### A table of volume per atom, lattice parameter c, lattice parameter b and formation energy for crystals of space group P2_1/m that contain germanium

What this table holds is the volume per atom, lattice parameter c, lattice parameter b and formation energy of 7 crystals of space group P2_1/m that contain germanium. None of it is measured: every value comes from optB88-vdW calculations run in SIESTA.

| crystal | volume per atom (Å³) | c (Å) | b (Å) | formation energy (eV/atom) |
|---|---|---|---|---|
| ZrHfSiGe | 18.221 | 7.62 | 3.81 | −0.7375 |
| HfNbSiGe | 17.223 | 7.46 | 3.76 | −0.4869 |
| HfTiSiGe | 16.899 | 7.40 | 3.73 | −0.6337 |
| HfTaSiGe | 17.128 | 7.40 | 3.77 | −0.3761 |
| HfWSiGe | 16.727 | 6.67 | 4.21 | −0.1308 |
| Pt2SiGe | 16.604 | 6.19 | 3.68 | −0.4811 |
| Ni2SiGe | 13.206 | 5.81 | 3.41 | −0.3237 |

If you run down the column, HfWSiGe has the highest formation energy at −0.1308 eV/atom, and ZrHfSiGe has the lowest at −0.7375 eV/atom. If you sort by formation energy, the lattice parameters c tend to drop as you go, so a higher formation energy mostly goes with a smaller lattice parameter c. The tendency does not hold for every pair. HfNbSiGe has the higher formation energy (−0.4869 eV/atom against −0.6337 eV/atom for HfTiSiGe), yet its lattice parameter c of 7.46 Å is larger than that of HfTiSiGe, at 7.40 Å.